The lattice parameter b, lattice parameter a and formation energy of 8 crystals of space group Cmm2 that contain iridium appear in the table that follows. They come from calculations with LDA, carried out in VASP. The mean atomic mass is simply worked out from the formula, and so stands apart from the calculated values.

<table>
<tr><th>crystal</th><th>b (Å)</th><th>a (Å)</th><th>mean atomic mass (u)</th><th>formation energy (eV/atom)</th></tr>
<tr><td>Al7CoCu4Ir4</td><td>7.924</td><td>5.037</td><td>79</td><td>-0.5418</td></tr>
<tr><td>IrRu2MoO8</td><td>6.524</td><td>6.398</td><td>52</td><td>-1.6206</td></tr>
<tr><td>VIrRu2O8</td><td>6.379</td><td>6.321</td><td>48</td><td>-1.7154</td></tr>
<tr><td>NbIrRu2O8</td><td>6.537</td><td>6.410</td><td>51</td><td>-1.7989</td></tr>
<tr><td>TiIrRu2O8</td><td>6.387</td><td>6.335</td><td>48</td><td>-1.8474</td></tr>
<tr><td>Hf2VIrO8</td><td>6.650</td><td>6.579</td><td>61</td><td>-2.9024</td></tr>
<tr><td>Hf2NbIrO8</td><td>6.719</td><td>6.680</td><td>64</td><td>-3.0043</td></tr>
<tr><td>Hf2TaIrO8</td><td>6.722</td><td>6.684</td><td>72</td><td>-3.0425</td></tr>
</table>

Crystals with a higher mean atomic mass tend, on the whole, to have a larger lattice parameter b as well. Compare IrRu2MoO8 with NbIrRu2O8. The mean atomic mass of IrRu2MoO8 is higher (52 u against 51 u), while its lattice parameter b is smaller (6.524 Å against 6.537 Å). Consider the crystals that differ only in one element taken from the same group: Hf2VIrO8 6.650 Å, Hf2NbIrO8 6.719 Å, Hf2TaIrO8 6.722 Å. The lattice parameter b rises at each step down the group.